**Calculated distance to the site's neighbours and change in volume per atom of copper-doped crystals**

The table below gives the distance to the site's neighbours and change in volume per atom of 10 copper-doped crystals, all calculated with r2SCAN in the unnamed code.

| crystal | crystal structure | defect | mean distance to neighbours (Å) | change in volume (%) |
|---|---|---|---|---|
| GeO2 | P4_12_12 | Cu-doped, cell of 24 atoms | 1.805 | -0.6 |
| GaP | zinc blende | Cu-doped, cell of 54 atoms | 2.284 | -0.6 |
| Be3P2 | Ia-3 | Cu-doped, cell of 40 atoms | 2.299 | 0.2 |
| Ge | P6_3/mmc | Cu-doped, cell of 32 atoms | 2.339 | -0.7 |
| HfN | rock salt | Cu-doped, cell of 54 atoms | 2.349 | -0.1 |
| RuSi | CsCl type | Cu-doped, cell of 32 atoms | 2.505 | 0.0 |
| MnFeNi5Pt | Pmm2 | Cu-doped, cell of 32 atoms | 2.590 | -1.2 |
| CdSe | rock salt | Cu-doped, cell of 32 atoms | 2.715 | -0.7 |
| Mg2Ge | antifluorite | Cu-doped, cell of 48 atoms | 2.719 | -0.9 |
| Mg4Ag3Au | Im-3m | Cu-doped, cell of 32 atoms | 2.763 | -1.3 |

The distance to the site's neighbours ranges from 1.805 Å for Cu-doped GeO2 to 2.763 Å for Cu-doped Mg4Ag3Au. A larger change in volume per atom generally goes with a smaller distance to the site's neighbours in this table, with some exceptions. One exception is Cu-doped RuSi: its change in volume per atom of 0.0 % is larger than the -0.6 % of Cu-doped GeO2, but its distance to the site's neighbours, 2.505 Å, is larger than that of Cu-doped GeO2, 1.805 Å.